We calculated the formation energy, band gap, density and volume per atom of 9 crystals of space group Amm2 that contain selenium with LDA, using SIESTA, and collected the results in this table.

| crystal | formation energy (eV/atom) | band gap (eV) | density (g/cm³) | volume per atom (Å³) |
|---|---|---|---|---|
| Zr2Pb2Te3Se3 | −0.68 | 0.000 | 6.5 | 30.90 |
| HgPb3Te3Se | −0.34 | 0.000 | 8.8 | 30.13 |
| Mg7HgTe2Se6 | −1.01 | 1.610 | 4.1 | 27.54 |
| SnPbSe2 | −0.51 | 0.310 | 7.7 | 26.19 |
| Zn4Te3Se | −0.31 | 0.869 | 5.9 | 25.47 |
| CdPb5Se2S4 | −0.54 | 0.000 | 8.0 | 24.86 |
| ZnPb5Se2S4 | −0.49 | 0.000 | 7.8 | 24.55 |
| Zn4Te2SeS | −0.47 | 1.077 | 5.6 | 23.24 |
| Zn4SeS3 | −0.87 | 1.944 | 4.7 | 19.20 |

- On average, the band gap is 0.062 eV for the 5 crystals that contain lead and 1.375 eV for the rest.
- On the whole, a higher density goes along with a smaller band gap in this table.
- SnPbSe2 doesn't follow this tendency: its density is higher than that of Zr2Pb2Te3Se3 (7.7 g/cm³ against 6.5 g/cm³), yet its band gap is larger (0.310 eV against 0.000 eV).

Some of these crystals exist only on paper, and calculations of this kind can't say whether all of them can be made.